For this numerical experiment the volume per atom, formation energy and density of 18 crystals that contain silicon were calculated with PBEsol, using VASP 6.6.1, and the results are collected in the following table. No calculation was needed for the mean atomic mass, which is obtained directly from the chemical formula.

```
crystal	structure	volume per atom (Å³)	formation energy (eV/atom)	density (g/cm³)	mean atomic mass (u)
SiGe2C2	R3m	13.05	0.689	5.0	39.47
Si5Ge4SnC2	Pm	17.60	0.236	4.5	47.81
Si7Ge	Cm	20.33	0.014	2.7	33.65
PdSi	zinc blende	19.50	-0.019	5.7	67.25
Si3SnSe8	Pmmm	22.63	-0.091	5.1	69.56
NbSi7C8	P3m1	10.79	-0.159	3.7	24.10
WSiGe	P4mm	14.15	-0.220	11.1	94.85
Ru4Si3Pb	R3	14.40	-0.256	10.0	86.97
Co2Si	I4/mmm	10.36	-0.402	7.8	48.65
PdRu3SiGe3	Pm	14.46	-0.406	9.4	81.95
Ni8Si6GeSn	Amm2	12.16	-0.421	7.1	51.84
ZrWSi	P-62m	16.46	-0.587	10.2	101.05
FeNi3Si4	R3	10.92	-0.598	6.5	43.03
ZrIr3Si3Ge	Pm	15.47	-0.617	11.1	103.10
CaSiP2	I-42d	20.96	-0.688	2.6	32.53
NiPt3Si4	Cm	14.12	-0.704	11.1	94.53
YNi2Si2	I4/mmm	14.56	-0.927	6.0	52.49
W2SiGeO8	P-4m2	25.12	-1.729	3.3	49.70
```

The density and the mean atomic mass broadly rise together: crystals whose density is higher usually also have a higher mean atomic mass. One pair that departs from this trend is Co2Si and Si3SnSe8. Although the density of Co2Si is higher (7.8 g/cm³ compared with 5.1 g/cm³), its mean atomic mass of 48.65 u is lower than the 69.56 u found for Si3SnSe8. Even with its heavier atoms, Si3SnSe8 ends up less dense than Co2Si. The volume per atom of Si3SnSe8 is 22.63 Å³, compared with 10.36 Å³ for Co2Si, and as density equals mean atomic mass divided by volume per atom, this explains the difference. The 3 crystals that contain carbon have a mean density of 4.4 g/cm³, while the remaining crystals average 7.3 g/cm³.